In the table below are the minimum optical phonon frequency and mean nearest-neighbour distance of 7 crystals that contain oxygen. These values were not taken from elsewhere but calculated by us with MACE-MPA-0 in MACE.

| crystal | min. optical phonon at Γ (cm⁻¹) | mean nearest-neighbour distance (Å) |
|---|---|---|
| ScAl2Ga5O12 (R3) | 127.0 | 1.931 |
| TaO2 (rutile) | 76.3 | 2.000 |
| K2NbSbO6 (Fm-3m) | 138.3 | 2.181 |
| KSrTaNbO6 (F-43m) | 48.3 | 2.188 |
| GePb3O4 (I4mm) | 48.6 | 2.189 |
| LiZr2SbO6 (P4/mmm) | -252.3 | 2.236 |
| K2ZrZnO4 (F-43m) | -171.1 | 2.387 |

Of all the entries, K2ZrZnO4 shows the largest mean nearest-neighbour distance, namely 2.387 Å, and ScAl2Ga5O12 the smallest, namely 1.931 Å. In most cases, the crystals whose mean nearest-neighbour distance is larger are those whose minimum optical phonon frequency is lower. The comparison between K2NbSbO6 and ScAl2Ga5O12 runs the other way. Although the mean nearest-neighbour distance of K2NbSbO6 is larger, at 2.181 Å against 1.931 Å, its minimum optical phonon frequency is higher, at 138.3 cm⁻¹ against 127.0 cm⁻¹. In the phonon table below, a negative frequency stands for an imaginary one, which means the structure is not stable in this form.